**Volume per atom, minimum optical phonon frequency and band gap of crystals that contain tellurium**

For 8 crystals that contain tellurium the calculated volume per atom, minimum optical phonon frequency and band gap are given below. The calculations used PBE and were run in VASP. The mean atomic mass is not a calculated result. It follows directly from the formula.

| crystal | structure | volume per atom (Å³) | min. optical phonon at Γ (cm⁻¹) | band gap (eV) | mean atomic mass (u) |
|---|---|---|---|---|---|
| WTeO6 | R-3 | 12.8 | 166.8 | 1.63 | 50.93 |
| ZnCd2Te3 | Cm | 33.9 | 28.7 | 0.60 | 112.17 |
| MnCdTe2 | P3m1 | 34.1 | 32.1 | 0.43 | 105.64 |
| NaAgTe | P4/nmm | 26.2 | 30.8 | 0.41 | 86.15 |
| InTe | I4/mcm | 33.7 | −50.9 | 0.00 | 121.21 |
| InAuTeSe | P3m1 | 31.7 | 20.7 | 0.00 | 129.59 |
| ZnHgTeS | P3m1 | 28.2 | 31.4 | 0.00 | 106.41 |
| In3CuTe2S3 | P-62m | 34.7 | −62.8 | 0.00 | 84.38 |

- Crystals with a larger band gap tend to have a higher minimum optical phonon frequency as well, though not in every case.
- ZnCd2Te3 and ZnHgTeS go against this tendency. ZnCd2Te3 has the larger band gap (0.60 eV against 0.00 eV), yet its minimum optical phonon frequency is lower (28.7 cm⁻¹ against 31.4 cm⁻¹).
- Taking the 3 crystals that contain indium separately, their mean band gap comes to 0.00 eV, while the others average 0.61 eV.

A reminder on reading the phonon table: frequencies given as negative numbers are imaginary frequencies, and they show that the structure is unstable in this form. Calculations of this kind do not show whether all of these crystals can be made. Some of them exist only on paper.